### Effective hole mass and effective electron mass across a set of crystals that contain indium

We calculated the effective hole mass and effective electron mass of 11 crystals that contain indium with r2SCAN+D3(BJ), running the calculations in VASP 6.6.1. The table gathers the results. The structures used here were relaxed beforehand with r2SCAN, another method. One column needs no calculation at all: the mean atomic mass comes straight from the formula.

\begin{tabular}{lrrr}
\hline
crystal & mean atomic mass (u) & hole mass (mₑ) & electron mass (mₑ) \\
\hline
Ga3In2As4P (R3m) & 76.95 & 0.10 & 0.037 \\
AlGaInSbAs2 (C2) & 80.52 & 0.11 & 0.053 \\
AlIn2As3 (Pm) & 80.23 & 0.13 & 0.057 \\
Al2GaIn3As6 (Pm) & 76.47 & 0.14 & 0.062 \\
In6AsP5 (C222) & 76.56 & 0.14 & 0.062 \\
AlGaInAs3 (Pm) & 72.72 & 0.15 & 0.068 \\
Al2Ga3InAs6 (Pm) & 68.96 & 0.16 & 0.076 \\
AlIn5P6 (Cm) & 65.58 & 0.23 & 0.104 \\
InI (Cmcm) & 120.86 & 0.27 & 0.253 \\
Al2In2SbAs2P (P1) & 73.27 & 0.40 & 0.109 \\
MgZnGa2In2O8 (Pm) & 41.91 & 1.85 & 0.247 \\
\hline
\end{tabular}

Sort the rows by effective electron mass and the effective hole mass mostly climbs along with it, so a larger effective electron mass usually means a larger effective hole mass. InI and Al2In2SbAs2P run against this tendency. InI has the larger effective electron mass of the two (0.253 mₑ and 0.109 mₑ), while its effective hole mass is smaller (0.27 mₑ and 0.40 mₑ). The 8 crystals that contain arsenic have a mean effective hole mass of 0.17 mₑ. For the others the mean is 0.78 mₑ.